The table below lists 14 point defects in crystals that contain chlorine with their change in volume per atom and distance to the site's neighbours, all calculated with SevenNet-l3i5 in SevenNet.

| crystal | crystal structure | defect | change in volume (%) | mean distance to neighbours (Å) |
|---|---|---|---|---|
| Cs2AgBiCl6 | Fm-3m | Si-doped, cell of 40 atoms | -2.706 | 2.27 |
| CsCl | CsCl type | O-doped, cell of 32 atoms | -0.911 | 3.58 |
| Ag4Br3Cl | Pm-3m | Li-doped, cell of 32 atoms | -0.586 | 2.82 |
| YBi2ClO4 | P4/mmm | Cd-doped, cell of 32 atoms | -0.572 | 2.26 |
| Ca2NCl | P-3m1 | O-doped, cell of 36 atoms | -0.555 | 2.48 |
| CsRbCl2 | P4/mmm | Sr-doped, +2% biaxial strain in the (001) plane, cell of 32 atoms | -0.110 | 3.23 |
| SrClF | P4/nmm | Pb-doped, cell of 24 atoms | 0.533 | 2.55 |
| Ca6As2Br3Cl3 | P-4m2 | S-doped, cell of 28 atoms | 0.569 | 2.79 |
| AgCl | rock salt | Mg-doped, cell of 32 atoms | 0.616 | 2.54 |
| LiCl | R-3m | 3.7% S, +1% biaxial strain in the (111) plane | 0.817 | 2.50 |
| PbICl | Pnma | Se-doped, cell of 24 atoms | 1.633 | 2.85 |
| KSn2Cl5 | I4/mcm | Cs-doped, cell of 32 atoms | 3.167 | 3.62 |
| YH2Cl | P6/mmm | 25% Se | 3.528 | 2.68 |
| Na3ClO | Pm-3m | 25% P | 15.778 | 2.60 |

For the distance to the site's neighbours, the range runs from 2.26 Å for Cd-doped YBi2ClO4 up to 3.62 Å for Cs-doped KSn2Cl5. In this table there is no clear relation between the change in volume per atom and the distance to the site's neighbours.